### Minimum optical phonon frequency, mean nearest-neighbour distance and electronic permittivity of crystals of space group P4_2/ncm from calculation

For 6 crystals of space group P4_2/ncm, the minimum optical phonon frequency, mean nearest-neighbour distance and electronic permittivity were calculated with PBE+D3(BJ) using VASP and are given below.

```
crystal  min. optical phonon at Γ (cm⁻¹)  mean nearest-neighbour distance (Å)  electronic relative permittivity
KH2N                                47.1                                1.481                             2.847
NaH2N                               99.7                                1.388                             2.950
LiH2N                              137.1                                1.291                             3.028
AuCl                                26.6                                2.335                             5.382
AuBr                                21.2                                2.485                             6.322
AuI                                 18.6                                2.637                             7.611
```

AuI shows the largest mean nearest-neighbour distance in the table, 2.637 Å, while LiH2N shows the smallest, 1.291 Å. The sequence of the crystals by minimum optical phonon frequency is exactly inverted when they are sorted by mean nearest-neighbour distance.